I calculated the volume per atom and density of 16 crystals of space group R3m with r2SCAN+SOC. The program used was the unnamed code. The results are collected in the table.

| crystal | volume per atom (Å³) | density (g/cm³) |
|---|---|---|
| Ti7TaC4 | 13.4 | 5.8 |
| ZnInAsTe | 28.6 | 5.6 |
| TaMoC2 | 13.3 | 9.4 |
| Ta2GaC | 14.1 | 13.0 |
| Ti7NbC4 | 13.5 | 4.9 |
| Cd2TeSe | 32.0 | 5.6 |
| In2PN | 20.4 | 5.6 |
| In2SbN | 24.1 | 6.3 |
| Hg2TeSe | 32.2 | 7.8 |
| ScBN2 | 10.0 | 3.5 |
| TaMoCN | 10.8 | 11.6 |
| Ga3InBAs5 | 22.1 | 5.3 |
| ZrHfCN | 12.3 | 10.0 |
| MoSiC2 | 11.6 | 5.3 |
| Y2O3 | 15.2 | 4.9 |
| Lu2O3 | 14.1 | 9.3 |

The table spans values of the volume per atom from 10.0 Å³ to 32.2 Å³. The top value is found for Hg2TeSe. The bottom value is found for ScBN2. There is no obvious pattern linking the volume per atom to the density in these data.

We use a simple relation for density. It equals the mean atomic mass over the volume per atom. For units of u and Å³, the factor 1.6605 gives g/cm³. A similar volume per atom does not mean a similar density. TaMoC2 and Ti7NbC4 show this with a volume per atom of 13.3 Å³ and 13.5 Å³, but a density of 9.4 g/cm³ and 4.9 g/cm³. The mean volume per atom differs between two groups. It is 30.9 Å³ for the 3 crystals that contain tellurium. It is 15.0 Å³ for the others. These results do not prove that the crystals can be made. Some of the crystals exist only on paper.